None of the values below were measured. The surface energy, ionisation energy and minimum direct gap of these 11 films that contain sulfur were calculated with r2SCAN in GPAW.

```
crystal         crystal structure    film  surface energy (J/m²)  ionisation energy (eV)  minimum direct gap (eV)
MgS(001)                rock salt  12.9 Å                    0.5                   5.747                      3.9
HgPbS2(11-20)                 R3m   8.2 Å                    0.2                   5.383                      1.9
Zn2TeS(11-20)                 R3m   6.1 Å                    0.3                   5.768                      2.4
Cs2S3(100)                 Cmc2_1  15.1 Å                    0.2                   4.273                      1.7
KSbS2(001)                   C2/c   5.8 Å                    0.2                   5.016                      1.7
Mg2SeS(100)                  Pmmn   5.6 Å                    1.1                   4.831                      1.0
NaYS2(11-20)                 R-3m   7.9 Å                    0.9                   5.209                      2.8
ZnS(001)                 P4_2/mnm   3.8 Å                    0.5                   6.718                      3.8
Zn2BeS3(11-20)               P3m1   5.5 Å                    0.6                   6.453                      3.1
CdBiS2Br(100)                C2/m   6.6 Å                    0.4                   5.232                      1.1
SrAgSF(100)                P4/nmm   6.1 Å                    0.9                   3.687                      0.9
```

As a rule, ionisation energy and minimum direct gap rise together in this table. The tendency has exceptions, among them HgPbS2(11-20) and NaYS2(11-20). Although the ionisation energy of HgPbS2(11-20) is higher, at 5.383 eV against 5.209 eV, its minimum direct gap is smaller: 1.9 eV against 2.8 eV. Looking at ionisation energy alone, ZnS(001) leads with 6.718 eV, and SrAgSF(100) trails with 3.687 eV.